**Results for formation energy and density of crystals of space group Pmmn**

For 9 crystals of space group Pmmn, the formation energy and density were calculated with PBEsol using VASP, and the values are given below.

| crystal | formation energy (eV/atom) | density (g/cm³) |
|---|---|---|
| OsB2 | −0.2277 | 12.89 |
| Cu3Bi | 0.1372 | 10.57 |
| NiCu2Sn | −0.0939 | 9.53 |
| InBi | 0.0074 | 9.26 |
| CoPdSi2 | −0.5053 | 7.35 |
| GaAlN2 | −0.7781 | 5.85 |
| Sr2CaWO6 | −2.8407 | 5.76 |
| Al2GaN3 | −0.9876 | 5.29 |
| Mg2SeS | −1.3675 | 3.53 |

Where the density is higher, the formation energy is mostly higher too. This tendency is not followed by OsB2 and InBi. Although OsB2 has the higher density (12.89 g/cm³, compared with 9.26 g/cm³ for InBi), its formation energy of −0.2277 eV/atom is lower than the 0.0074 eV/atom of InBi. The highest density in the table is found for OsB2 (12.89 g/cm³), the lowest for Mg2SeS (3.53 g/cm³).